The following table gives the volume per atom, elastic constant C13 and transverse speed of sound of 9 crystals of space group P-3m1, as calculated in MACE with MACE-MPA-0+D3(BJ). Whether all of these crystals can be made is not something these calculations can tell. Some of them are known only on paper.

```
crystal	volume per atom (Å³)	C13 (GPa)	transverse speed of sound (km/s)
SrCa2Te3	32.759	26.0	2.4
SrCa2Se3	27.018	34.9	2.8
SrCa2S3	23.903	38.5	3.6
Sr3SeO2	21.110	46.0	2.6
LaYSc2O6	14.269	109.5	3.6
GaInCu2O4	12.640	94.4	2.6
LaLuAl2O6	12.220	141.1	3.2
Ce2TiO6	11.991	168.7	3.3
Li2MgO2	8.529	58.8	5.5
```

In most cases, a larger volume per atom goes together with a lower elastic constant C13. Compare LaYSc2O6 and Li2MgO2: the volume per atom is larger for LaYSc2O6 (14.269 Å³ as opposed to 8.529 Å³), yet the elastic constant C13 of LaYSc2O6 is higher, at 109.5 GPa against 58.8 GPa. The series SrCa2S3 38.5 GPa, SrCa2Se3 34.9 GPa, SrCa2Te3 26.0 GPa differs only in one element, taken further down the same group each time. Along it, the elastic constant C13 decreases steadily. Of the crystals in the table, 4 contain strontium. Their mean elastic constant C13 is 36.4 GPa, while the remaining crystals average 114.5 GPa.